**Films that contain indium: mean nearest-neighbour distance, electron affinity and minimum direct gap**

This table summarizes mean nearest-neighbour distance, electron affinity and minimum direct gap of 9 films that contain indium, as computed at the r2SCAN level with the unnamed code.

\begin{tabular}{lrrrrr}
\hline
crystal & crystal structure & film & mean nearest-neighbour distance (Å) & electron affinity (eV) & minimum direct gap (eV) \\
\hline
AlInCu2O4(10-10) & P-3m1 & 13.3 Å & 1.8862 & 4.19 & 1.058 \\
InN(10-10) & wurtzite & 6.2 Å & 2.0702 & 4.48 & 0.779 \\
In6PN5(10-10) & P31m & 16.4 Å & 2.1659 & 4.61 & 0.457 \\
In3P2N(11-20) & P3m1 & 5.9 Å & 2.3211 & 4.43 & 0.960 \\
GaIn2P3(11-20) & P3m1 & 10.1 Å & 2.4369 & 4.07 & 1.658 \\
In3BiS6(010) & P2\_1/m & 3.9 Å & 2.4499 & 4.10 & 2.274 \\
GaIn4Bi3As2(100) & I-4m2 & 4.6 Å & 2.6986 & 4.14 & 0.232 \\
InBiSbAs(11-20) & R3m & 4.1 Å & 2.7434 & 4.15 & 0.557 \\
InSb(110) & zinc blende & 18.2 Å & 2.8278 & 4.08 & 0.636 \\
\hline
\end{tabular}

In general, mean nearest-neighbour distance falls as electron affinity rises in this set. Compared with GaIn2P3(11-20), InBiSbAs(11-20) has a larger electron affinity (4.15 eV versus 4.07 eV) and yet a larger mean nearest-neighbour distance (2.7434 Å versus 2.4369 Å). In6PN5(10-10) and AlInCu2O4(10-10) also deviate from this trend. Although In6PN5(10-10) has the larger electron affinity (4.61 eV against 4.19 eV for AlInCu2O4(10-10)), its mean nearest-neighbour distance is larger, at 2.1659 Å compared with 1.8862 Å. We find the smallest electron affinity for GaIn2P3(11-20), 4.07 eV, and the largest for In6PN5(10-10), 4.61 eV. Crystals that contain nitrogen (3 in total) have a mean electron affinity of 4.51 eV, against 4.12 eV for the others.